**Results for point defects in crystals that contain sulfur: change in volume per atom and substitution energy**

Listed here are the change in volume per atom and substitution energy of 14 point defects in crystals that contain sulfur, as obtained from r2SCAN+D3(BJ) calculations run in VASP.

| crystal | crystal structure | defect | change in volume (%) | substitution energy (eV) |
|---|---|---|---|---|
| Mo2TeSeS2 | P3m1 | I-doped, cell of 24 atoms | −0.1 | 1.022 |
| NbWSe3S | P3m1 | Ta-doped, cell of 24 atoms | 1.2 | −0.909 |
| HfTeS | P3m1 | As-doped, cell of 27 atoms | 0.0 | 1.998 |
| GaS | P6_3/mmc | P-doped, cell of 32 atoms | −0.2 | 2.069 |
| HfSeS | P3m1 | Al-doped, cell of 24 atoms | −2.6 | 3.256 |
| TaWSe2S2 | P-6m2 | Sb-doped, cell of 24 atoms | 1.2 | 2.295 |
| Zn3In2S6 | P3m1 | Cu-doped, cell of 33 atoms | −0.4 | 0.913 |
| ZrTiSe2S2 | P3m1 | Br-doped, cell of 24 atoms | 1.6 | −0.208 |
| GeSeS | P3m1 | Sb-doped, cell of 27 atoms | 2.5 | 0.177 |
| NbMoSe3S | P3m1 | P-doped, cell of 36 atoms | 0.3 | 2.021 |
| VS2 | P6_3/mmc | Ta-doped, cell of 24 atoms | 2.1 | −0.470 |
| WMoSeS3 | Cm | Fe-doped, cell of 24 atoms | −0.2 | 3.137 |
| WMoS4 | P-6m2 | Sc-doped, cell of 24 atoms | 2.3 | 0.133 |
| SnS2 | CdI2 type | Br-doped, cell of 27 atoms | 2.9 | 0.219 |

On the whole, a larger change in volume per atom goes together with a lower substitution energy in this table. The tendency does not hold for Sb-doped TaWSe2S2 and Cu-doped Zn3In2S6. With 1.2 % against −0.4 %, Sb-doped TaWSe2S2 has the larger change in volume per atom, but with 2.295 eV against 0.913 eV, its substitution energy is higher. Of the crystals in the table, Br-doped SnS2 has the largest change in volume per atom (2.9 %) and Al-doped HfSeS the smallest (−2.6 %).

All defects considered here are neutral. Their energies refer to atoms exchanged with the pure elements.